Table of density of states near the Fermi level, maximum atomic spin moment and degree of spin polarisation near the Fermi level for crystals that contain gallium

Listed below are the calculated density of states near the Fermi level, maximum atomic spin moment and degree of spin polarisation near the Fermi level of 9 crystals that contain gallium. The calculations were done with LDA in FLEUR MaX-R8.1. The geometries entering these calculations come from a prior relaxation with PBEsol. No calculation is needed for the mean atomic mass, which follows from the formula.

| crystal | structure | DOS within 0.2 eV of the Fermi level (states/eV per atom) | max. spin moment of an atom (μB) | mean atomic mass (u) | degree of spin polarisation (%) |
|---|---|---|---|---|---|
| NdGaO3 | cubic perovskite | 1.9 | 3.01 | 52.4 | 100.00 |
| MnGaNi2 | I4/mmm | 0.6 | 2.95 | 60.5 | 18.84 |
| TiMnGa2 | Cmmm | 0.7 | 2.20 | 60.6 | 5.78 |
| PrGaO3 | cubic perovskite | 2.1 | 1.97 | 51.7 | 100.00 |
| GaFe2Ru | Heusler | 1.3 | 1.92 | 70.6 | 19.86 |
| GaFe6Ge2 | P-62m | 1.0 | 1.88 | 61.1 | 23.82 |
| CeGaO3 | cubic perovskite | 2.0 | 0.96 | 51.6 | 100.00 |
| Mn3GaN | Pm-3m | 0.7 | 0.85 | 49.7 | 16.62 |
| CeGa2Ni2 | I4/mmm | 1.6 | 0.30 | 79.4 | 20.94 |

Looking down the table, one sees that the density of states near the Fermi level mostly follows the degree of spin polarisation near the Fermi level: crystals with a higher degree of spin polarisation near the Fermi level usually have a higher density of states near the Fermi level. The trend does not hold for MnGaNi2 and TiMnGa2. Although MnGaNi2 has the higher degree of spin polarisation near the Fermi level of the two (18.84 % against 5.78 %), its density of states near the Fermi level is lower than that of TiMnGa2 (0.6 states/eV per atom against 0.7 states/eV per atom). At the two ends of the range in density of states near the Fermi level are PrGaO3, with 2.1 states/eV per atom, and MnGaNi2, with 0.6 states/eV per atom. Averaged over the 3 crystals that contain oxygen, the density of states near the Fermi level is 2.0 states/eV per atom. For the others, the mean is 1.0 states/eV per atom.